Calculated change in volume per atom and distance to the site's neighbours of point defects in crystals that contain indium

Listed here are 19 point defects in crystals that contain indium together with their change in volume per atom and distance to the site's neighbours. All values were obtained from PET-OMat-S+D3(BJ) calculations carried out in UPET.

```
crystal      crystal structure                                          defect  change in volume (%)  mean distance to neighbours (Å)
MgAlInO4                   R3m                      Pb-doped, cell of 28 atoms                   6.1                             2.20
GaInSbP                   P3m1                                          25% Sn                   4.0                             2.57
GaIn3Se3S                 P3m1                      Pb-doped, cell of 32 atoms                   2.0                             2.83
GaInSe2                   P3m1                      Pb-doped, cell of 32 atoms                   2.0                             2.82
ScInSi2O7                   C2                      Pb-doped, cell of 44 atoms                   1.6                             2.43
GaInP2                   I-42d                      Sn-doped, cell of 32 atoms                   1.5                             2.51
AlGa4In3Se8               P3m1                                          25% Hg                   1.2                             2.70
InAs               zinc blende                      Se-doped, cell of 32 atoms                   0.7                             2.76
GaIn3S4                   P3m1                                        6.25% Cl                   0.6                             2.67
AlInO3                     R32                                         4.17% N                   0.5                             2.04
Cs2InTlH6                Fm-3m                      Cd-doped, cell of 40 atoms                  -0.1                             2.30
Ga2In2TeSe3               P3m1  25% Ge, −3% biaxial strain in the (0001) plane                  -0.2                             2.74
AlGaIn2Se3S               P3m1                      Fe-doped, cell of 32 atoms                  -0.6                             2.41
GaInO3                     R32                      Zn-doped, cell of 40 atoms                  -0.8                             2.19
Ga3InTe4                  P3m1                      Fe-doped, cell of 32 atoms                  -0.9                             2.58
In4Se3S                   P3m1                      Ga-doped, cell of 32 atoms                  -1.1                             2.54
InTe                  P6_3/mmc                                        6.25% As                  -1.4                             2.64
InSb               zinc blende                      Ge-doped, cell of 32 atoms                  -1.5                             2.63
GaInSeS                    R3m                      Zn-doped, cell of 28 atoms                  -1.8                             2.45
```

The change in volume per atom and the distance to the site's neighbours of these crystals show no evident connection.